**Computed density and mean nearest-neighbour distance for a set of elemental crystals**

For 9 elemental crystals we collect here the density and mean nearest-neighbour distance, obtained from calculations with SCAN+rVV10 in VASP.

\begin{tabular}{lrrr}
\hline
crystal & structure & density (g/cm³) & mean nearest-neighbour distance (Å) \\
\hline
W & bcc & 19.551 & 2.727 \\
Pt & hcp & 21.800 & 2.689 \\
P & P4\_2/mnm & 2.760 & 2.049 \\
As & P4\_2/mnm & 6.274 & 2.413 \\
Rh & hcp & 12.627 & 2.657 \\
Ag & hcp & 10.605 & 2.880 \\
As & Pm-3m & 6.422 & 2.686 \\
Au & fcc & 19.282 & 2.884 \\
P & Pm-3m & 3.620 & 2.422 \\
\hline
\end{tabular}

In this set, no crystal exceeds Au in mean nearest-neighbour distance (2.884 Å), and none falls below P (P4_2/mnm) (2.049 Å). As a rule, crystals with a larger mean nearest-neighbour distance also tend to have a higher density, though the tendency is not strict. A counterexample is provided by Ag and Pt. With a mean nearest-neighbour distance of 2.880 Å, Ag lies above Pt at 2.689 Å, but its density, at 10.605 g/cm³, is lower than the 21.800 g/cm³ found for Pt. Compare Pt and Rh: the mean nearest-neighbour distance is 2.689 Å and 2.657 Å, nearly identical, whereas the density is 21.800 g/cm³ and 12.627 g/cm³.